The 15 crystals of space group P4mm considered here were each calculated with EAM, using LAMMPS, and their density, shear modulus and maximum zone-centre phonon frequency without LO shift are collected in the table.

\begin{tabular}{lrrr}
\hline
crystal & density (g/cm³) & shear modulus (GPa) & max. phonon at Γ, no LO shift (cm⁻¹) \\
\hline
Co2Ni2PdPt3 & 15.005 & 61 & 249.8 \\
CoNiCu2 & 8.881 & 64 & 301.2 \\
FeCoNiPt & 12.915 & 47 & 295.6 \\
TiTaW2 & 14.855 & 98 & 260.3 \\
TiTaMo2 & 10.570 & 85 & 257.5 \\
Fe7Co4Ni3 & 8.321 & 56 & 283.6 \\
Co3Au5 & 16.354 & 39 & 244.2 \\
Fe3Cu5 & 8.466 & 38 & 277.4 \\
CoCuAg2 & 9.653 & 41 & 238.2 \\
Fe2Co3Cu2Pt7 & 16.440 & 60 & 243.7 \\
Ti7Al4Cu3 & 4.635 & 27 & 286.4 \\
Co2Ni3Cu3 & 8.886 & 66 & 309.8 \\
FeCo2Ni3 & 8.726 & 67 & 314.0 \\
Fe2Co3Ni2Pt7 & 16.431 & 60 & 243.7 \\
Ni2PdPt & 13.598 & 58 & 270.7 \\
\hline
\end{tabular}

Among the crystals in the table, FeCo2Ni3 has the highest maximum zone-centre phonon frequency without LO shift, at 314.0 cm⁻¹, and CoCuAg2 has the lowest maximum zone-centre phonon frequency without LO shift, at 238.2 cm⁻¹. On the whole, a higher density is accompanied by a lower maximum zone-centre phonon frequency without LO shift. An exception is Co2Ni2PdPt3. Its density (15.005 g/cm³) is higher than that of CoCuAg2 (9.653 g/cm³), yet its maximum zone-centre phonon frequency without LO shift, 249.8 cm⁻¹, is higher than the 238.2 cm⁻¹ of CoCuAg2.